### Maximum gap near the Fermi level and defect formation energy in a set of point defects in crystals that contain oxygen

Using Quantum ESPRESSO with PBEsol, we calculated the maximum gap near the Fermi level and defect formation energy for 9 point defects in crystals that contain oxygen. The table shows what came out.

\begin{tabular}{lrrrr}
\hline
crystal & crystal structure & defect & max. gap near the Fermi level (eV) & defect formation energy (eV) \\
\hline
MgGaInO4 & R3m & O interstitial, cell of 29 atoms & 1.53 & 1.673 \\
ScNbGe2O8 & I-4 & O vacancy (site 2 of 2), cell of 23 atoms & 1.94 & 3.545 \\
Ga2CdSnO6 & P-3m1 & O vacancy (next to 3 Sn), cell of 29 atoms & 0.34 & 3.634 \\
ZrHf2TiO8 & I-42m & O vacancy (4-fold site), cell of 23 atoms & 2.57 & 5.722 \\
TiSi3O8 & C2/m & O vacancy (site 3 of 3), cell of 35 atoms & 0.85 & 6.127 \\
LaTaO4 & Cmc2\_1 & O vacancy (site 2 of 4), cell of 23 atoms & 2.75 & 6.460 \\
Mg2TiSiO6 & R3 & Mg-on-Ti antisite, cell of 40 atoms & 3.32 & 6.574 \\
Zr2HfTiO8 & Immm & O vacancy (next to 1 Hf and 2 Zr), cell of 35 atoms & 2.32 & 6.787 \\
ZrHfO4 & I-4m2 & Zr vacancy, cell of 29 atoms & 3.75 & 18.077 \\
\hline
\end{tabular}

As a rule of thumb for this table, the defect formation energy is higher in crystals whose maximum gap near the Fermi level is larger. The tendency does not hold everywhere. Compare the O interstitial in MgGaInO4 and the O vacancy in Ga2CdSnO6: the maximum gap near the Fermi level is 1.53 eV for the O interstitial in MgGaInO4 and 0.34 eV for the O vacancy in Ga2CdSnO6, while the defect formation energy is 1.673 eV for the O interstitial in MgGaInO4 and 3.634 eV for the O vacancy in Ga2CdSnO6, so the defect formation energy of the O interstitial in MgGaInO4 is lower.

The largest maximum gap near the Fermi level belongs to the Zr vacancy in ZrHfO4 (3.75 eV). The smallest maximum gap near the Fermi level belongs to the O vacancy in Ga2CdSnO6 (0.34 eV). Among the crystals that contain zirconium, 3 in all, the mean maximum gap near the Fermi level is 2.88 eV, while the remaining crystals average 1.79 eV. The defect energies are for neutral defects, with atoms exchanged with the pure elements.